## Mean nearest-neighbour distance and density of crystals of two elements

Here you find calculated mean nearest-neighbour distance and density for 12 crystals of two elements. The method is MACE-MPA-0, and the program is MACE. No calculation is needed for the mean atomic mass. The formula gives it.

| crystal | structure | mean atomic mass (u) | mean nearest-neighbour distance (Å) | density (g/cm³) |
|---|---|---|---|---|
| KBr | CsCl type | 60 | 3.508 | 2.97 |
| ZrHg3 | Cu3Au type | 173 | 3.150 | 13.01 |
| BiSb | P2_1/m | 165 | 3.000 | 7.87 |
| CuAu3 | Cmmm | 164 | 2.861 | 16.16 |
| Au4Mo | C2/m | 177 | 2.840 | 16.88 |
| PtBi2 | Pa-3 | 204 | 2.827 | 12.74 |
| Al3Ru | R-3m | 46 | 2.604 | 4.95 |
| Pd3Se2 | R32 | 95 | 2.554 | 8.15 |
| Ge7Sn | Pmm2 | 78 | 2.498 | 5.24 |
| Ta3S4 | C2/m | 96 | 2.490 | 9.17 |
| FeCo9 | P-6m2 | 59 | 2.477 | 8.82 |
| Nb2Se5 | Pbam | 83 | 2.472 | 4.63 |

The density spans from 2.97 g/cm³ for KBr to 16.88 g/cm³ for Au4Mo. Compare the mean atomic mass and density columns. Mostly, where the mean atomic mass is higher, the density is higher too. Take Nb2Se5 and FeCo9. The mean atomic mass of Nb2Se5 is higher (83 u vs. 59 u), but its density is lower (4.63 g/cm³ vs. 8.82 g/cm³). This goes against the trend. Density is the mean atomic mass over the volume per atom. For Nb2Se5 the volume per atom is 29.761 Å³. For FeCo9 it is 11.036 Å³. The extra room makes Nb2Se5 less dense, although its atoms are heavier. KBr and FeCo9 have almost the same mean atomic mass, 60 u and 59 u. Their density differs clearly: 2.97 g/cm³ for KBr, 8.82 g/cm³ for FeCo9.